**Log entry: maximum atomic spin moment and density of crystals that contain iron**

This entry collects maximum atomic spin moment and density of 7 crystals that contain iron. We calculated everything with MS2, using GPAW 26.7.0.

| crystal | structure | max. spin moment of an atom (μB) | density (g/cm³) |
|---|---|---|---|
| FeW | CsCl type | 1.7 | 14.905 |
| Fe3Ge | Cu3Au type | 2.2 | 8.458 |
| Fe2Co5Ni | P4/mmm | 2.7 | 8.753 |
| FeNi | P4/mmm | 2.8 | 8.641 |
| Fe2NiPt | P4/mmm | 2.9 | 12.277 |
| FePt | P4/mmm | 3.1 | 15.325 |
| BaFe2PbO6 | P4/mmm | 3.1 | 7.777 |

Of all crystals in the table, FePt has the highest density (15.325 g/cm³) and BaFe2PbO6 the lowest density (7.777 g/cm³). There is no obvious pattern linking maximum atomic spin moment to density among these crystals.